# Defect formation energy and maximum shift of a host atom of point defects in crystals that contain caesium

The defect formation energy and maximum shift of a host atom shown here for 6 point defects in crystals that contain caesium were not measured but calculated, with MACE-MPA-0+D3(BJ) as implemented in MACE 0.3.16.

```json
[
  {"crystal": "Cs2NaAlCl6", "crystal structure": "Fm-3m", "defect": "Cs vacancy, cell of 29 atoms", "defect formation energy (eV)": 4.98, "max. shift of a host atom (Å)": 0.2},
  {"crystal": "Cs2ZrI3Br3", "crystal structure": "R3m", "defect": "Cs vacancy (site 2 of 2), cell of 35 atoms", "defect formation energy (eV)": 3.78, "max. shift of a host atom (Å)": 0.1},
  {"crystal": "CsYCdSe3", "crystal structure": "Cmcm", "defect": "Cd vacancy, cell of 35 atoms", "defect formation energy (eV)": 2.12, "max. shift of a host atom (Å)": 0.1},
  {"crystal": "CsRbSnI6", "crystal structure": "F-43m", "defect": "Rb-on-Cs antisite, cell of 36 atoms", "defect formation energy (eV)": 0.26, "max. shift of a host atom (Å)": 0.0},
  {"crystal": "Cs2Rb2BrCl3", "crystal structure": "Pmm2", "defect": "Cl-on-Br antisite, +0.8% biaxial strain in the (100) plane, cell of 32 atoms", "defect formation energy (eV)": -0.27, "max. shift of a host atom (Å)": 0.1},
  {"crystal": "CsBr", "crystal structure": "I4/mmm", "defect": "Br interstitial, −1.5% biaxial strain in the (001) plane, cell of 33 atoms", "defect formation energy (eV)": -0.31, "max. shift of a host atom (Å)": 0.5}
]
```

The values in the table gave no indication that the maximum shift of a host atom depended on the defect formation energy in a systematic way. The defect energies were calculated for neutral defects, with atoms exchanged against the pure elements.